The table below lists the band gaps of 8 crystals with the half-Heusler structure, as calculated with G0W0@PBEsol in VASP 6.6.1. The structures used here are those obtained from a previous relaxation with PBE. Unlike the other quantities, the mean atomic mass is not calculated but derived from the chemical formula.

```
crystal	mean atomic mass (u)	band gap (eV)
ScAuSn	120	0.156
HfNiSn	119	0.857
ZrCoBi	120	1.154
TiPtSi	90	1.272
ZrCoAs	75	1.403
NaBeAs	36	2.355
KNaO	26	3.135
KLiO	21	3.853
```

KLiO stands at the upper end of the range, with a band gap of 3.853 eV, and ScAuSn at the lower end, with 0.156 eV. The table shows a broad inverse tendency: where the band gap is larger, the mean atomic mass is usually lower. One departure concerns ZrCoBi and HfNiSn. With a band gap of 1.154 eV, ZrCoBi exceeds HfNiSn (0.857 eV), while its mean atomic mass, at 120 u, is higher than that of HfNiSn, at 119 u.